### Computed band gaps for crystals that contain magnesium

The table below lists the band gaps of 9 crystals that contain magnesium, as calculated with LDA in SIESTA. Before these calculations, the structures had been relaxed using HSE06. The column of mean atomic mass followed from the formula alone and was not part of the calculated results.

<table>
<tr><th>crystal</th><th>structure</th><th>mean atomic mass (u)</th><th>band gap (eV)</th></tr>
<tr><td>CaMg2S3</td><td>P-3m1</td><td>30.8</td><td>2.62</td></tr>
<tr><td>Mg2AlAgS4</td><td>Ama2</td><td>39.0</td><td>1.38</td></tr>
<tr><td>SrMg2As2</td><td>P-3m1</td><td>57.2</td><td>1.41</td></tr>
<tr><td>MgSiO3</td><td>R-3</td><td>20.1</td><td>6.17</td></tr>
<tr><td>Mg2CdSe3</td><td>Cc</td><td>66.3</td><td>1.77</td></tr>
<tr><td>Mg2AlAgS4</td><td>Aem2</td><td>39.0</td><td>1.62</td></tr>
<tr><td>Mg3Hg2Se5</td><td>I-4m2</td><td>86.9</td><td>0.65</td></tr>
<tr><td>KMg4As2P</td><td>P4/mmm</td><td>39.6</td><td>1.23</td></tr>
<tr><td>MgCN2</td><td>R-3m</td><td>16.1</td><td>3.73</td></tr>
</table>

A smaller band gap was usually found in the crystals whose mean atomic mass was higher. One exception was Mg2CdSe3, whose mean atomic mass of 66.3 u was higher than the 39.0 u of Mg2AlAgS4 (Ama2), while its band gap, 1.77 eV, was larger than that of Mg2AlAgS4 (Ama2), 1.38 eV. The largest band gap in the table was that of MgSiO3 (6.17 eV), and the smallest was that of Mg3Hg2Se5 (0.65 eV). It is known that LDA tends to give band gaps below the measured values.